**Volume per atom, band gap and formation energy of crystals of space group P-42m**

For 13 crystals of space group P-42m, the table gives the volume per atom, band gap and formation energy as calculated with LDA in GPAW 26.7.0. The column for mean atomic mass comes from the formula alone.

```
crystal     mean atomic mass (u)  volume per atom (Å³)  band gap (eV)  formation energy (eV/atom)
AlGaIn2As4                    78                 24.64          0.296                       −0.29
Ca4SiI2Br2                    67                 36.04          0.270                       −1.31
Ga4SbAs2P                     73                 22.99          0.172                       −0.25
Y2ScAlN4                      38                 14.43          0.883                       −1.63
AlGaIn2N4                     48                 12.77          0.950                       −0.64
Si14SnPb                      45                 21.37          0.000                        0.11
AlGa2InAs4                    73                 23.49          0.478                       −0.31
Al4SbAs2P                     51                 23.17          0.555                       −0.39
AlGa2BP4                      38                 17.61          1.031                       −0.31
Si6SnPb                       62                 23.15          0.000                        0.19
AlGaIn2Sb4                   102                 30.52          0.145                       −0.11
Ag2HgI4                      132                 34.28          0.908                       −0.52
Cu2HgI4                      119                 30.72          0.375                       −0.50
```

At the top of the range for volume per atom stands Ca4SiI2Br2 with 36.04 Å³. At the bottom stands AlGaIn2N4 with 12.77 Å³. Crystals with a higher mean atomic mass mostly have a larger volume per atom as well. Compare AlGaIn2As4 with Ca4SiI2Br2: AlGaIn2As4 has the higher mean atomic mass, 78 u against 67 u, while its volume per atom of 24.64 Å³ is smaller than the 36.04 Å³ of Ca4SiI2Br2. We see the same break for Ga4SbAs2P compared with Al4SbAs2P. The mean atomic mass of Ga4SbAs2P is higher, at 73 u against 51 u for Al4SbAs2P, while its volume per atom is smaller, at 22.99 Å³ against 23.17 Å³. On average, the volume per atom comes to 33.68 Å³ for the 3 crystals that contain iodine and to 21.41 Å³ for the rest.